Computed mean nearest-neighbour distance, density of states near the Fermi level and band gap for crystals that contain hafnium

Listed below are 10 crystals that contain hafnium together with their mean nearest-neighbour distance, density of states near the Fermi level and band gap. These quantities were computed at the TPSS level, and VASP 6.6.1 was used for all calculations.

| crystal | structure | mean nearest-neighbour distance (Å) | DOS within 0.2 eV of the Fermi level (states/eV per atom) | band gap (eV) |
|---|---|---|---|---|
| ZrHfC2 | P4/mmm | 2.338 | 0.1 | 0.0 |
| HfTaB2 | P4/mmm | 2.342 | 0.3 | 0.0 |
| HfB2 | P6/mmm | 2.041 | 0.1 | 0.0 |
| HfTaC2 | R-3m | 2.266 | 0.2 | 0.0 |
| HfTa | P4/mmm | 2.921 | 1.3 | 0.0 |
| HfCo2Si2 | I4/mmm | 2.349 | 0.5 | 0.0 |
| Hf3Pt | Pm-3n | 2.762 | 1.1 | 0.0 |
| ZrHfB2 | P4/mmm | 2.428 | 0.6 | 0.0 |
| HfIn3N4 | Pm-3m | 2.347 | 0.3 | 0.0 |
| ZrHf2AsC | R3m | 2.466 | 0.5 | 0.0 |

A larger mean nearest-neighbour distance is generally accompanied by a higher density of states near the Fermi level, although the trend is not strict. An exception is found for ZrHfC2 and HfTaC2. The mean nearest-neighbour distance of ZrHfC2 is larger (2.338 Å against 2.266 Å), yet its density of states near the Fermi level is lower (0.1 states/eV per atom against 0.2 states/eV per atom). The largest mean nearest-neighbour distance in the table is found for HfTa (2.921 Å), and the smallest for HfB2 (2.041 Å).